### Table of density of states near the Fermi level, substitution energy and distance to the site's neighbours for rhenium-doped crystals

Below are 15 rhenium-doped crystals with their density of states near the Fermi level, substitution energy and distance to the site's neighbours. Each value was calculated in the unnamed code with PBEsol.

<table>
<tr><th>crystal</th><th>crystal structure</th><th>defect</th><th>DOS within 0.4 eV of the Fermi level (states/eV per atom)</th><th>substitution energy (eV)</th><th>mean distance to neighbours (Å)</th></tr>
<tr><td>AlRu</td><td>CsCl type</td><td>Re-doped, cell of 32 atoms</td><td>0.7</td><td>0.9</td><td>2.57</td></tr>
<tr><td>MoN</td><td>P6_3mc</td><td>Re-doped, cell of 32 atoms</td><td>0.4</td><td>1.4</td><td>2.15</td></tr>
<tr><td>MnAl12</td><td>Im-3</td><td>Re-doped, cell of 52 atoms</td><td>0.3</td><td>-0.4</td><td>2.70</td></tr>
<tr><td>W2B</td><td>I4/mcm</td><td>Re-doped, cell of 24 atoms</td><td>0.6</td><td>0.1</td><td>2.74</td></tr>
<tr><td>MoP</td><td>WC type</td><td>Re-doped, cell of 36 atoms</td><td>0.4</td><td>0.8</td><td>2.43</td></tr>
<tr><td>Mn3Al10</td><td>P6_3/mmc</td><td>Re-doped, cell of 26 atoms</td><td>0.5</td><td>0.2</td><td>2.64</td></tr>
<tr><td>HfN</td><td>rock salt</td><td>Re-doped, cell of 32 atoms</td><td>0.3</td><td>4.9</td><td>2.24</td></tr>
<tr><td>Ge</td><td>diamond</td><td>Re-doped, cell of 32 atoms</td><td>0.2</td><td>3.2</td><td>2.39</td></tr>
<tr><td>Nb3Mo13</td><td>Pm-3m</td><td>Re-doped, cell of 32 atoms</td><td>0.5</td><td>0.0</td><td>2.72</td></tr>
<tr><td>FeNi3</td><td>Cu3Au type</td><td>Re-doped, cell of 32 atoms</td><td>0.9</td><td>0.7</td><td>2.50</td></tr>
<tr><td>Ta</td><td>bcc</td><td>Re-doped, cell of 32 atoms</td><td>1.2</td><td>-0.9</td><td>2.78</td></tr>
<tr><td>WN</td><td>WC type</td><td>Re-doped, cell of 36 atoms</td><td>0.4</td><td>1.0</td><td>2.32</td></tr>
<tr><td>Mn2Al</td><td>I4/mmm</td><td>Re-doped, cell of 27 atoms</td><td>0.8</td><td>0.3</td><td>2.47</td></tr>
<tr><td>Nb3W</td><td>Pmmm</td><td>Re-doped, −0.8% biaxial strain in the (100) plane, cell of 32 atoms</td><td>0.9</td><td>-0.8</td><td>2.76</td></tr>
<tr><td>CrSi2</td><td>I4/mmm</td><td>Re-doped, cell of 27 atoms</td><td>0.2</td><td>0.2</td><td>2.54</td></tr>
</table>

In most cases, the distance to the site's neighbours is smaller where the substitution energy is higher. This is a tendency, not a rule. One exception is Re-doped AlRu. It has a higher substitution energy than Re-doped Mn2Al (0.9 eV against 0.3 eV), but its distance to the site's neighbours is larger (2.57 Å against 2.47 Å). Re-doped W2B and Re-doped MnAl12 are another exception. Re-doped W2B has the higher substitution energy (0.1 eV against -0.4 eV), but its distance to the site's neighbours is larger: 2.74 Å against 2.70 Å. Re-doped HfN has the highest substitution energy in the table, 4.9 eV. Re-doped Ta has the lowest substitution energy, -0.9 eV. Mean substitution energy: 2.4 eV for the 3 crystals that contain nitrogen, 0.4 eV for the others. Each defect is neutral. The reference for added or removed atoms is the pure element.